**Crystals of space group Amm2: shear modulus and longitudinal speed of sound**

Here you will find 9 crystals of space group Amm2, each with its shear modulus and longitudinal speed of sound as calculated in the unnamed code at the PBEsol level.

| crystal | shear modulus (GPa) | longitudinal speed of sound (km/s) |
|---|---|---|
| AlIn3BiAs3 | 21.3 | 3.71 |
| AlInBi2 | 24.8 | 3.15 |
| GaIn3As2P2 | 31.6 | 4.53 |
| Al10GaInAs12 | 38.6 | 5.50 |
| SrZrSi2 | 43.0 | 5.15 |
| Ni2BC | 49.0 | 6.73 |
| BaSrHf2O6 | 95.8 | 5.95 |
| ZrHfTi2Si8 | 108.4 | 7.22 |
| Lu2AlGaB8 | 129.6 | 6.84 |

In general, where the shear modulus is higher, the longitudinal speed of sound is higher too, with some exceptions. AlInBi2 and AlIn3BiAs3 go against this: AlInBi2 has a shear modulus of 24.8 GPa and AlIn3BiAs3 one of 21.3 GPa, but the longitudinal speed of sound is 3.15 km/s for AlInBi2 and 3.71 km/s for AlIn3BiAs3, so that of AlInBi2 is lower. Whether all of these crystals can be made is not something these calculations show. A few of them exist only on paper.